We calculated the minimum direct gaps of 10 crystals that contain silicon with evGW0@PBEsol, using VASP, and list them in the table. The crystal structures had been relaxed beforehand with a different method, r2SCAN. The mean atomic mass needs no calculation of the crystal, since it follows from the formula alone.

\begin{tabular}{lrrr}
\hline
crystal & structure & minimum direct gap (eV) & mean atomic mass (u) \\
\hline
SiGe & Pmma & 1.1 & 50.4 \\
Si2GeSn3N8 & Cm & 2.1 & 42.6 \\
SiGe & P-6m2 & 1.2 & 50.4 \\
TiSi2GeO8 & Pm & 4.1 & 25.4 \\
ZnGa2SiN4 & I-42m & 4.2 & 36.1 \\
SiGe & zinc blende & 2.6 & 50.4 \\
AgSiBO4 & I-4 & 5.9 & 30.1 \\
ZrSi2GeO8 & Pm & 3.9 & 29.0 \\
HfSi2GeO8 & Pm & 4.4 & 36.3 \\
Si2GeSnO8 & Pm & 5.0 & 31.3 \\
\hline
\end{tabular}

The largest minimum direct gap belongs to AgSiBO4 (5.9 eV) and the smallest to SiGe (Pmma) (1.1 eV). The minimum direct gap and the mean atomic mass largely run against each other: a larger minimum direct gap usually comes with a lower mean atomic mass. Not every pair fits, however. Compared with ZrSi2GeO8, HfSi2GeO8 has the larger minimum direct gap, 4.4 eV against 3.9 eV, and still its mean atomic mass of 36.3 u is higher than the 29.0 u of ZrSi2GeO8. The series TiSi2GeO8 4.1 eV, ZrSi2GeO8 3.9 eV, HfSi2GeO8 4.4 eV changes only one element, each time for the next one down the group, but the minimum direct gap goes up at some steps and down at others. It should be kept in mind that such calculations do not establish that all of these crystals can be prepared, since some of them exist only on paper.